# Crystals of space group I4/mmm: calculated minimum direct gap and density

For 10 crystals of space group I4/mmm, the minimum direct gap and density listed in the table are results of calculations carried out with the unnamed plane-wave code at the r2SCAN level. Only the mean atomic mass is independent of the calculations, being determined by the formula alone.

```
crystal	minimum direct gap (eV)	mean atomic mass (u)	density (g/cm³)
CsAuI3	0.8	142.12	5.51
Sc3InN4	1.1	38.21	5.42
Ag5BrCl4	2.7	76.11	5.76
In2CdF4	2.9	59.72	5.33
La2Mn2Se2O3	1.6	65.96	6.09
Li2Ta2PbO7	3.4	57.91	8.09
BaO2	2.7	56.44	5.65
Sc3GaN4	1.0	32.58	4.93
Sc4InN5	0.6	36.47	5.20
Sc3AlN4	0.8	27.23	4.22
```

The minimum direct gap spans the range from 0.6 eV for Sc4InN5 to 3.4 eV for Li2Ta2PbO7. The data suggest that the minimum direct gap is generally larger in crystals whose density is higher.

One pair that goes against it is La2Mn2Se2O3 and In2CdF4. Although La2Mn2Se2O3 has the higher density, 6.09 g/cm³ compared with 5.33 g/cm³, its minimum direct gap of 1.6 eV is smaller than the 2.9 eV of In2CdF4. Along the series Sc3AlN4 0.8 eV, Sc3GaN4 1.0 eV, Sc3InN4 1.1 eV, where only one element changes down a group of the periodic table, the minimum direct gap rises at every step.